Results on defect formation energy and maximum gap near the Fermi level for point defects in crystals that contain aluminium

This report covers 13 point defects in crystals that contain aluminium. Their defect formation energy and maximum gap near the Fermi level were obtained from PBEsol calculations carried out in Quantum ESPRESSO and are given in the following table.

```
crystal,crystal structure,defect,defect formation energy (eV),max. gap near the Fermi level (eV)
AlInCdO4,R3m,"Al-on-In antisite, cell of 28 atoms",-2.6,0.968
AlGa2InP4,P-4m2,"Ga-on-In antisite, cell of 32 atoms",-0.5,1.364
AlGa2N3,Cmc2_1,"Al-on-Ga antisite (site 2 of 2), cell of 24 atoms",-1.8,2.699
Sc3AlN4,Pmmm,"Sc vacancy (site 1 of 2), +0.75% biaxial strain in the (100) plane, cell of 31 atoms",9.6,0.658
AlGaO3,R32,"Al vacancy, cell of 39 atoms",12.2,3.812
Al2GaInO6,R3,"Ga-on-Al antisite (site 2 of 2), cell of 40 atoms",2.9,3.034
Sc2AlIn2N5,R3m,"Al-on-In antisite (site 1 of 2), cell of 40 atoms",-2.2,0.919
Al3InO6,R3,"Al-on-In antisite, cell of 40 atoms",-3.4,3.873
MgAlGaO4,R3m,"O vacancy (next to 3 Ga), cell of 27 atoms",3.4,2.216
AlSb,zinc blende,"O interstitial, cell of 55 atoms",-2.0,1.082
YScAl2N4,R-3m,"Y-on-Al antisite, cell of 32 atoms",0.4,0.285
GaAlP2,P3m1,"P-on-Ga antisite, cell of 36 atoms",2.5,0.450
GaAlN2,P3m1,"Al-on-Ga antisite, cell of 36 atoms",-1.8,2.947
```

The data do not show any evident connection between the maximum gap near the Fermi level and the defect formation energy. For the 3 entries that contain scandium, the mean maximum gap near the Fermi level amounts to 0.621 eV, as against 2.244 eV for the remainder. Of the crystals in the table, the Al-on-In antisite in Al3InO6 has the largest maximum gap near the Fermi level, at 3.873 eV, and the Y-on-Al antisite in YScAl2N4 the smallest, at 0.285 eV. Although the maximum gap near the Fermi level of the Al vacancy in AlGaO3 (3.812 eV) is close to that of the Al-on-In antisite in Al3InO6 (3.873 eV), their defect formation energies differ markedly, at 12.2 eV and -3.4 eV.

The defects are neutral, and their energies refer to atoms exchanged with the pure elements.